For 10 point defects in crystals that contain tellurium, the substitution energy, distance to the site's neighbours and change in volume per atom were calculated with SevenNet-l3i5 using SevenNet. The results are given in the table below.

| crystal | crystal structure | defect | substitution energy (eV) | mean distance to neighbours (Å) | change in volume (%) |
|---|---|---|---|---|---|
| Ga2TeS2 | I4_1md | As-doped, cell of 30 atoms | 1.11 | 2.4161 | -0.65 |
| ZnCd3Te4 | P-43m | Au-doped, cell of 32 atoms | 1.03 | 2.8011 | 0.97 |
| Ge4Te3Se | Pm | Sb-doped, cell of 32 atoms | 0.87 | 2.7578 | 1.11 |
| InAuTe2 | R3m | Sb-doped, cell of 28 atoms | 0.28 | 2.7274 | -0.35 |
| Mg4TeSe3 | R3m | Br-doped, −3% biaxial strain in the (0001) plane, cell of 32 atoms | 0.23 | 2.7540 | 0.57 |
| PtBiTe | P2_13 | Se-doped, cell of 24 atoms | 0.07 | 2.7702 | -1.13 |
| Zn2TeS | R3m | Cl-doped, cell of 28 atoms | -0.06 | 2.8573 | 2.63 |
| Cu2HgSiTe4 | I-42m | In-doped, cell of 40 atoms | -0.59 | 2.8113 | 1.64 |
| Pb2TeS | R-3m | Cl-doped, cell of 28 atoms | -0.72 | 3.2071 | 1.54 |
| GaCuHg2Te4 | I-4 | Mg-doped, cell of 40 atoms | -1.25 | 2.8062 | 1.50 |

The distance to the site's neighbours was largest for Cl-doped Pb2TeS (3.2071 Å) and smallest for As-doped Ga2TeS2 (2.4161 Å). On the whole, the change in volume per atom and the distance to the site's neighbours rose together: crystals whose change in volume per atom was larger mostly also had a larger distance to the site's neighbours. For Sb-doped InAuTe2 and Se-doped PtBiTe, the relation was reversed: Sb-doped InAuTe2 had the larger change in volume per atom (-0.35 %, compared with -1.13 %), yet its distance to the site's neighbours (2.7274 Å) was smaller than that of Se-doped PtBiTe (2.7702 Å).

The defects carried no charge, and the pure elements served as the reference for exchanged atoms in their energies.